The table lists 8 crystals that contain mercury. For each, the density and volume per atom come from PBE calculations run in VASP 6.6.1.

| crystal | structure | density (g/cm³) | volume per atom (Å³) |
|---|---|---|---|
| RbHg | P4/mmm | 3.50 | 67.97 |
| CsHgS | P4/mmm | 4.22 | 47.91 |
| MgHgSe2 | P-4m2 | 5.54 | 28.70 |
| LiHgS | P4/mmm | 5.84 | 22.72 |
| Ti2Hg | F-43m | 7.64 | 21.48 |
| TiHg3Sb2 | P-3m1 | 9.13 | 27.08 |
| Hg2O | P6/mmm | 11.70 | 19.74 |
| Ta2Hg | P6/mmm | 16.08 | 19.36 |

Crystals with a larger volume per atom mostly have a lower density, though not without exceptions. TiHg3Sb2 and LiHgS go against this. The volume per atom of TiHg3Sb2 is larger (27.08 Å³ against 22.72 Å³), but its density is higher (9.13 g/cm³ against 5.84 g/cm³). The larger volume per atom of TiHg3Sb2 is outweighed by the mass of its atoms: on average 149 u, against 80 u for LiHgS. Because density is mean atomic mass divided by volume per atom, TiHg3Sb2 ends up the denser crystal. Of the crystals in the table, Ta2Hg has the highest density, 16.08 g/cm³, and RbHg the lowest density, 3.50 g/cm³.